Ionisation energy, band gap and electron affinity of films that contain oxygen

The table lists ionisation energy, band gap and electron affinity for 7 films that contain oxygen, calculated with PBE+D4 in VASP. The geometries are those obtained from an earlier relaxation with PBE.

\begin{tabular}{lrrrrr}
\hline
crystal & crystal structure & film & ionisation energy (eV) & band gap (eV) & electron affinity (eV) \\
\hline
Ga2O3(100) & C2/m & 6.1 Å & 7.1 & 2.032 & 5.019 \\
InHO2(100) & Pmn2\_1 & 16.7 Å & 6.4 & 1.525 & 4.882 \\
Si5Se2O8(001) & – & 9 Å, Se at the surface & 6.4 & 2.389 & 4.056 \\
MgSiO3(100) & C2/m & 18.8 Å & 7.7 & 4.383 & 3.315 \\
Mg2ZnO3(010) & Immm & 8.6 Å & 5.0 & 2.376 & 2.651 \\
LaBO3(010) & P2\_1/m & 10.3 Å & 6.4 & 3.796 & 2.611 \\
La2O3(0001) & P-3m1 & 18.5 Å & 5.5 & 3.960 & 1.579 \\
\hline
\end{tabular}

Band gap ranges from 1.525 eV for InHO2(100) to 4.383 eV for MgSiO3(100). On the whole, electron affinity decreases as band gap increases. Entries with a larger band gap mostly show a smaller electron affinity. Compare MgSiO3(100) (band gap 4.383 eV, electron affinity 3.315 eV) with LaBO3(010) (band gap 3.796 eV, electron affinity 2.611 eV). Here the crystal with the larger band gap has the larger electron affinity. The band gap is almost equal for Si5Se2O8(001) (2.389 eV) and Mg2ZnO3(010) (2.376 eV). The electron affinity, however, differs clearly: 4.056 eV against 2.651 eV.